Fermi velocities of crystals of the NiAs type: Calculated Values

The Fermi velocities of 11 crystals of the NiAs type were computed in CP2K at the PBE level and are listed here. All calculations use structures previously relaxed with PBEsol. Of the quantities shown, the mean atomic mass is the one set by the formula alone.

| crystal | mean Fermi velocity (×10⁵ m/s) | mean atomic mass (u) |
|---|---|---|
| MnTe | 3.288 | 91.3 |
| NiBi | 6.248 | 133.8 |
| PdSe | 4.806 | 92.7 |
| TiSi | 3.044 | 38.0 |
| HfN | 7.415 | 96.2 |
| VP | 2.393 | 41.0 |
| CoSe | 3.185 | 69.0 |
| TaN | 4.873 | 97.5 |
| AgPt | 8.590 | 151.5 |
| NbN | 4.831 | 53.5 |
| PdTe | 5.808 | 117.0 |

In most pairs, the crystal with the higher mean atomic mass also has the higher Fermi velocity. MnTe and NbN run against this tendency: MnTe has the higher mean atomic mass (91.3 u against 53.5 u), yet its Fermi velocity is lower, 3.288 ×10⁵ m/s against 4.831 ×10⁵ m/s. The comparison of PdTe with HfN gives one more exception. Although PdTe has the higher mean atomic mass (117.0 u against 96.2 u), its Fermi velocity is lower than that of HfN (5.808 ×10⁵ m/s against 7.415 ×10⁵ m/s). Of all entries, AgPt reaches the highest Fermi velocity (8.590 ×10⁵ m/s) and VP the lowest (2.393 ×10⁵ m/s).